For 16 films with (110) faces, we report the mean nearest-neighbour distance, density of states near the Fermi level and net spin moment per atom as obtained from calculations with PBEsol, run in the unnamed plane-wave code.

```
crystal             crystal structure                     film  mean nearest-neighbour distance (Å)  DOS within 0.2 eV of the Fermi level (states/eV per atom)  net moment per atom (μB)
Ni(110)                           fcc                   13.5 Å                               2.3984                                                        1.7                      0.65
AlFe2Co(110)                        –   8 Å, Co at the surface                               2.3953                                                        1.2                      1.31
MnCo3(110)                     P4/mmm                    7.9 Å                               2.3683                                                        1.2                      2.05
TiAu(110)                        Pmma                    7.3 Å                               2.6801                                                        1.1                      0.42
Mn5Zn2Al3Co10(110)                  –  10 Å, Zn at the surface                               2.3890                                                        1.0                      1.04
FeRu2Pb(110)                  Heusler                   11.0 Å                               2.5902                                                        1.0                      0.95
FeCo2Pt(110)                     Pmmm                    8.4 Å                               2.4562                                                        1.0                      1.65
Fe3Sn(110)                      Fm-3m                    4.2 Å                               2.4547                                                        0.9                      1.77
Mn5Al3Co10Sn2(110)                  –  10 Å, Sn at the surface                               2.4096                                                        0.9                      0.99
Fe2CoNiB2(110)                   Fmm2                    7.1 Å                               2.0239                                                        0.8                      0.89
Al5Fe3(110)                    P4/mmm                    4.1 Å                               2.4844                                                        0.7                      0.69
FeCo(110)                           –  10 Å, Fe at the surface                               2.3880                                                        0.7                      2.24
Mn2FeCoPd2Si2(110)                  –   8 Å, Co at the surface                               2.4276                                                        0.6                      1.12
Al2Fe3Co5(110)                      –  10 Å, Al at the surface                               2.3741                                                        0.6                      1.43
Mn2NiPd(110)                        –   8 Å, Mn at the surface                               2.4785                                                        0.6                      2.18
VO2(110)                            –   13 Å, O at the surface                               1.8292                                                        0.4                      0.33
```

Among the crystals listed, the largest net spin moment per atom belongs to FeCo(110) (2.24 μB) and the smallest net spin moment per atom to VO2(110) (0.33 μB). In this table, the net spin moment per atom and the density of states near the Fermi level show no clear relation to each other.